Survey of minimum direct gaps in crystals of space group P2

The table lists the minimum direct gaps of 10 crystals of space group P2, calculated with LDA in GPAW. The structures used here are those obtained by relaxation with PBEsol. Mean atomic masses are taken from the formulas, not from the calculations.

| crystal | minimum direct gap (eV) | mean atomic mass (u) |
|---|---|---|
| TiSiO4 | 3.99 | 23.3 |
| SnSiO4 | 2.56 | 35.1 |
| Na6BiSbO8 | 1.33 | 37.3 |
| ZrHfTi2O8 | 2.79 | 41.1 |
| GeSn3O8 | 1.24 | 46.4 |
| HfSiSnO6 | 3.33 | 46.8 |
| AuBiTe2O8 | 0.97 | 65.8 |
| ZnHgS2 | 0.52 | 82.5 |
| Zn2TeSe | 0.39 | 84.3 |
| Hg2TeSe | 0.50 | 151.9 |

Crystals with a larger minimum direct gap tend to have a lower mean atomic mass. An exception is HfSiSnO6. With a larger minimum direct gap than Na6BiSbO8 (3.33 eV and 1.33 eV), it has the higher mean atomic mass (46.8 u and 37.3 u). For the 3 entries that contain silicon, the mean minimum direct gap comes to 3.29 eV. For the rest it is 1.11 eV. At the two ends of the range in minimum direct gap stand TiSiO4, with 3.99 eV, and Zn2TeSe, with 0.39 eV.